The band gaps shown for these 7 crystals that contain oxygen come from AM05 calculations run in Quantum ESPRESSO. The geometries used here had been relaxed with PBE. Mean atomic masses come from the chemical formulas, not from the calculations. With AM05, calculated band gaps tend to fall short of measured ones.

```
crystal    structure  mean atomic mass (u)  band gap (eV)
Lu3NbO7         Cmcm                    66           2.81
Ba2ZrHfO6     P4/mmm                    64           3.30
ZrHf3O8           P1                    63           3.82
Ba2HfTiO6     P4/mmm                    60           1.79
ScAlIn2O6         R3                    40           2.60
NaLuTi2O6       Amm2                    39           2.53
LiScFe2O4     P4/mmm                    28           0.00
```

ZrHf3O8 has the largest band gap in the table (3.82 eV). The smallest belongs to LiScFe2O4 (0.00 eV). In most cases, a crystal with a higher mean atomic mass also has a larger band gap. Lu3NbO7 has a higher mean atomic mass than ZrHf3O8 (66 u against 63 u). Its band gap, at 2.81 eV, is nevertheless smaller than the 3.82 eV of ZrHf3O8.